### A table of computed volume per atom and formation energy for crystals of space group P3m1

Using PBE+D3(BJ) in VASP, we computed the volume per atom and formation energy of 12 crystals of space group P3m1. The table summarizes these results.

```
crystal      volume per atom (Å³)  formation energy (eV/atom)
TaVSe2S2                   19.064                       -0.90
VSn3SeS7                   21.674                       -0.56
HfReSeS3                   19.941                       -0.80
TiSn3Se5S3                 23.378                       -0.59
ZrWTeS3                    20.452                       -0.91
In2Ag2HgS5                 25.858                       -0.21
Ta3NbSe4S4                 20.112                       -0.98
GaIn3Se4                   28.206                       -0.48
TaW2MoSe8                  20.191                       -0.64
Bi2TeSe                    31.393                       -0.26
Nb2Mo2Se3S5                18.857                       -0.94
Pt3Te2Se4                  21.106                       -0.37
```

A higher formation energy usually goes with a larger volume per atom in this set. Compare TaVSe2S2 with Ta3NbSe4S4. The formation energy is higher for TaVSe2S2 (-0.90 eV/atom against -0.98 eV/atom). The volume per atom is smaller for TaVSe2S2 (19.064 Å³ against 20.112 Å³).